For each of 14 point defects in crystals that contain selenium, the following table gives the distance to the site's neighbours and maximum gap near the Fermi level as calculated with PBE in Quantum ESPRESSO.

| crystal | crystal structure | defect | mean distance to neighbours (Å) | max. gap near the Fermi level (eV) |
|---|---|---|---|---|
| ZnCdTeSe | P3m1 | P-doped, cell of 36 atoms | 2.39 | 0.20 |
| Zn4TeSe3 | P-43m | S-doped, cell of 32 atoms | 2.38 | 1.03 |
| Li2Se | antifluorite | Cl-doped, cell of 48 atoms | 2.74 | 2.76 |
| PbSe | rock salt | Au-doped, cell of 32 atoms | 2.93 | 0.31 |
| MgCd2Te2Se | P3m1 | Br-doped, cell of 24 atoms | 2.96 | 0.45 |
| Y2MgSe4 | spinel | 12.5% Hf | 2.73 | 1.25 |
| ZnCdSe2 | R3m | Cu-doped, cell of 28 atoms | 2.46 | 0.56 |
| Zn2SeS | R3m | P-doped, cell of 28 atoms | 2.32 | 1.31 |
| Pb3TeSe2 | C2/m | Ga-doped, cell of 30 atoms | 3.10 | 0.42 |
| Cd4SeS3 | P-43m | P-doped, cell of 32 atoms | 2.52 | 0.68 |
| MgHgSe2 | R3m | 7.14% As | 2.58 | 0.24 |
| HfSeS | – | Cl-doped, sheet, cell of 36 atoms | 2.73 | 0.95 |
| MoSeS | – | 25% Cl, sheet | 2.54 | 1.30 |
| Mo2TeSeS2 | – | 16.7% As, sheet | 2.58 | 1.12 |

At the upper end of the range of maximum gap near the Fermi level lies Cl-doped Li2Se with 2.76 eV, and at the lower end P-doped ZnCdTeSe with 0.20 eV. No clear relation between the maximum gap near the Fermi level and the distance to the site's neighbours is apparent in this table.